**Computed change in volume per atom and substitution energy for a set of point defects in crystals that contain aluminium**

Using UPET with PET-OMat-S, I calculated the change in volume per atom and substitution energy of 9 point defects in crystals that contain aluminium, and these are the values.

```
crystal    crystal structure                      defect  change in volume (%)  substitution energy (eV)
AlGaAsN                  R3m  Si-doped, cell of 28 atoms                   0.0                      -0.3
TaAl3                 I4/mmm  Hf-doped, cell of 36 atoms                   0.8                      -0.2
Nb3Al                  Pm-3n  Mo-doped, cell of 32 atoms                  -0.6                      -0.1
NaZrAl4                   Pm  In-doped, cell of 24 atoms                   1.9                       0.1
Al2SbAs                 C222  Ga-doped, cell of 24 atoms                   0.0                       0.2
MnAl12                  Im-3  Si-doped, cell of 26 atoms                  -0.9                       0.3
TiTaAlC                P-3m1  In-doped, cell of 32 atoms                   1.1                       0.5
Ti2AlPt2P                R3m  Au-doped, cell of 24 atoms                   0.9                       1.6
AlGa5As6                P3m1  Fe-doped, cell of 36 atoms                  -0.4                       1.8
```

Of all entries, Fe-doped AlGa5As6 shows the highest substitution energy, at 1.8 eV, while the lowest substitution energy belongs to Si-doped AlGaAsN, at -0.3 eV. Across these crystals, the substitution energy shows no clear dependence on the change in volume per atom.

All defects are neutral. Their energies are for atoms exchanged with the pure elements.